Below are the Young's modulus and Poisson's ratio of 18 crystals of three elements, all computed with PET-OMat-S using UPET 0.3.1.

```
crystal            Young's modulus (GPa)  Poisson's ratio
MnMoN (P2/c)                         225             0.27
Co2RhRu (C2/m)                       299             0.22
TaW14Mo (I-42m)                      325             0.30
Ta8Ni3Pt (I4_122)                    211             0.33
V2SiGe (Pmc2_1)                      202             0.29
TiTaMo2 (P4/mmm)                      61             0.45
MnCdS2 (C2/m)                         56             0.37
TaNbP2 (Pmm2)                        306             0.24
Co2NiPd (P2_1/m)                     217             0.30
TlMo6Te8 (R-3)                        57             0.26
Ti2NbPt (Heusler)                    167             0.33
Zr2PC (P-3m1)                        213             0.28
FeCo3Ni2 (P3m1)                      209             0.26
NiMoSi2 (Pmn2_1)                     202             0.32
MgTiHg6 (P-6m2)                       38             0.38
CoCu2Sn (P4mm)                        94             0.37
ZrNbB4 (Immm)                        508             0.16
TiFe2Mo (P4/mmm)                     227             0.31
```

Where the Young's modulus is higher, the Poisson's ratio is usually lower. Ta8Ni3Pt and TlMo6Te8 are an exception. With 211 GPa against 57 GPa, Ta8Ni3Pt has the higher Young's modulus, yet its Poisson's ratio of 0.33 is higher than the 0.26 of TlMo6Te8. A further exception: with 325 GPa against 209 GPa, TaW14Mo has a higher Young's modulus than FeCo3Ni2, yet a higher Poisson's ratio (0.30 against 0.26). Averaged over the 3 crystals that contain niobium, the Young's modulus is 327 GPa. For the others it is 176 GPa. The Young's modulus ranges from 38 GPa for MgTiHg6 to 508 GPa for ZrNbB4.